Notes on densities of crystals of space group P-3m1 that contain oxygen

For 12 crystals of space group P-3m1 that contain oxygen I calculated the densities with SevenNet-l3i5, using SevenNet 0.13.0. The results are in the table. The mean atomic mass in the table is not a calculated result. It follows from the formula.

| crystal | density (g/cm³) | mean atomic mass (u) |
|---|---|---|
| Ba2SO | 5.0 | 80.68 |
| La2SO2 | 5.7 | 68.38 |
| Ba3SrTa2O9 | 6.9 | 67.03 |
| Sb2O3 | 6.9 | 58.30 |
| Y2SeO2 | 5.4 | 57.76 |
| Ce2SnO6 | 7.1 | 54.99 |
| GaInCu2O4 | 6.1 | 46.95 |
| BaSr2MgGe2O8 | 5.0 | 43.58 |
| Na3TaNb2O9 | 5.0 | 38.65 |
| Y2CN2O2 | 4.2 | 35.69 |
| Mg3SeO2 | 3.8 | 30.65 |
| Li2MnO2 | 3.5 | 20.16 |

Sorting by density roughly sorts by mean atomic mass too, since higher densities tend to come with higher mean atomic masses. I note Ce2SnO6 against Ba2SO as an exception: the density is 7.1 g/cm³ vs. 5.0 g/cm³, so the density of Ce2SnO6 is higher, while its mean atomic mass, 54.99 u, is lower than the 80.68 u I get for Ba2SO. The larger volume per atom of Ba2SO, 26.71 Å³ against 12.92 Å³ for Ce2SnO6, makes it the less dense crystal, even with its heavier atoms. Density is mean atomic mass over volume per atom, so nothing else is needed to explain this. Of all entries, Ce2SnO6 comes out with the highest density (7.1 g/cm³). The lowest density is that of Li2MnO2, at 3.5 g/cm³.